### Calculated maximum atomic spin moment and degree of spin polarisation near the Fermi level of crystals of three elements

We calculated the maximum atomic spin moment and degree of spin polarisation near the Fermi level of 9 crystals of three elements with PBEsol, using VASP. The results are given in the table.

```
crystal,structure,max. spin moment of an atom (μB),degree of spin polarisation (%)
Fe2Co3Au3,P4mm,2.90,59
TbZn2In,Heusler,5.66,82
CuSnF6,R-3,0.77,100
Er2BiO2,I4/mmm,2.69,95
CoW6Mo,P-6m2,0.58,15
MnCrAs2,Pnnm,2.55,5
Co3Ag3Sn2,P4mm,1.57,63
Al2Co3Ag3,Fmmm,1.21,71
Li4VH4,I4/m,2.33,99
```

No clear relation between the maximum atomic spin moment and the degree of spin polarisation near the Fermi level is apparent in these data. The maximum atomic spin moment ranges from 0.58 μB for CoW6Mo to 5.66 μB for TbZn2In.